## Computed effective electron mass and band gap of crystals of four elements

PySCF was used to compute the effective electron mass and band gap of 7 crystals of four elements with WC. The table collects the results. The atom positions and cell shapes come from an earlier relaxation with r2SCAN. One column needs no calculation. The mean atomic mass comes straight from the formula.

| crystal | structure | mean atomic mass (u) | electron mass (mₑ) | band gap (eV) |
|---|---|---|---|---|
| Al4In2As5P | Pm | 62 | 0.094 | 1.109 |
| Sr2SiGeO6 | P4/mmm | 37 | 0.227 | 1.031 |
| AgHgSI | Pmma | 117 | 0.243 | 1.097 |
| Al2InAsP2 | P3m1 | 51 | 0.334 | 1.303 |
| Al5InAs5P | Pm | 55 | 0.361 | 1.159 |
| Cs8TeSeS2 | C2/m | 111 | 0.447 | 1.828 |
| Hf2SiSnO8 | I-4m2 | 53 | 0.571 | 3.620 |

The band gap and the effective electron mass tend to rise together. Where the band gap is larger, the effective electron mass is usually larger too. Not every crystal fits. Al4In2As5P has a larger band gap than Sr2SiGeO6, 1.109 eV against 1.031 eV. Yet its effective electron mass is smaller, 0.094 mₑ against 0.227 mₑ. The effective electron mass ranges from 0.094 mₑ for Al4In2As5P up to 0.571 mₑ for Hf2SiSnO8. The band gaps here come from WC. Such values are usually smaller than measured ones.